Calcium vacancies: maximum shift of a host atom and outward shift of the neighbours

What follows is a table of 8 calcium vacancies. The maximum shift of a host atom and outward shift of the neighbours in it were calculated at the PET-OMAD-S level with UPET.

```
crystal   crystal structure                                                                   defect  max. shift of a host atom (Å)  mean outward shift of neighbours (Å)
CaIr2           cubic Laves                                             Ca vacancy, cell of 23 atoms                          0.128                                -0.049
CaCuO2               P4/mmm                                             Ca vacancy, cell of 31 atoms                          0.139                                 0.137
CaZn2P2                C2/m  Ca vacancy, +1.5% biaxial strain in the (10-10) plane, cell of 29 atoms                          0.079                                 0.009
CaPd2P2              I4/mmm                                             Ca vacancy, cell of 24 atoms                          0.026                                -0.005
CaZn2Sb2              P-3m1                                             Ca vacancy, cell of 29 atoms                          0.107                                -0.104
CaAl2Si2              P-3m1     Ca vacancy, +1% biaxial strain in the (0001) plane, cell of 29 atoms                          0.079                                -0.068
CaCuP              P6_3/mmc                                             Ca vacancy, cell of 23 atoms                          0.070                                -0.019
CaCu5                P6/mmm                                             Ca vacancy, cell of 35 atoms                          0.230                                -0.051
```

In this set, the Ca vacancy in CaCuO2 has the largest outward shift of the neighbours, 0.137 Å, and the Ca vacancy in CaZn2Sb2 the smallest, -0.104 Å. If you compare the maximum shift of a host atom column with the outward shift of the neighbours column, there is no clear pattern between them in this set. The 3 crystals that contain copper have a mean outward shift of the neighbours of 0.022 Å, and the rest have a mean of -0.043 Å.